Here we look at 8 crystals of space group R3m. Their minimum direct gaps, as listed below, are results of calculations with G0W0@PBE, performed in VASP. The geometry of each crystal was fixed in advance by a relaxation with PBE. The mean atomic mass given in the table is not a result of the calculations. It follows directly from the chemical formula.

\begin{tabular}{lrr}
\hline
crystal & mean atomic mass (u) & minimum direct gap (eV) \\
\hline
SrHfO3 & 63 & 5.8 \\
AlInO3 & 38 & 3.9 \\
PbZrO3 & 69 & 3.8 \\
ScBN2 & 21 & 3.6 \\
Ti2AlPt2P & 91 & 0.9 \\
Ti2AlNi2P & 45 & 0.8 \\
Ti2AlPd2P & 61 & 0.8 \\
Ti2InNi2P & 60 & 0.6 \\
\hline
\end{tabular}

If we compare minimum direct gap and mean atomic mass, no consistent pattern emerges in this set. The minimum direct gap ranges from 0.6 eV for Ti2InNi2P to 5.8 eV for SrHfO3.